## The product of resistivity and mean free path and Drude plasma energy of crystals of the CsCl type

Using Elk at the WC level, we obtain the product of resistivity and mean free path and Drude plasma energy for 7 crystals of the CsCl type. The table below summarizes them. Before these calculations, we relax the crystal structures with PBEsol. The calculations do not produce the mean atomic mass. We obtain it from the formula.

| crystal | resistivity × mean free path (×10⁻¹⁶ Ω m²) | Drude plasma energy (eV) | mean atomic mass (u) |
|---|---|---|---|
| AlCo | 17.18 | 4.0 | 42.96 |
| GaCo | 13.78 | 4.3 | 64.33 |
| AlIr | 23.23 | 4.4 | 109.60 |
| AlRh | 16.88 | 4.9 | 64.95 |
| VW | 5.89 | 7.9 | 117.39 |
| TaMo | 6.62 | 8.2 | 138.45 |
| TaW | 6.24 | 8.2 | 182.39 |

Among these crystals, AlIr has the largest product of resistivity and mean free path, 23.23 ×10⁻¹⁶ Ω m², and VW the smallest, 5.89 ×10⁻¹⁶ Ω m². As a rule, though not without exception, the crystals with the larger product of resistivity and mean free path show the lower Drude plasma energy. Compare TaMo with VW. The product of resistivity and mean free path of TaMo is larger (6.62 ×10⁻¹⁶ Ω m² against 5.89 ×10⁻¹⁶ Ω m²), while its Drude plasma energy is higher (8.2 eV against 7.9 eV).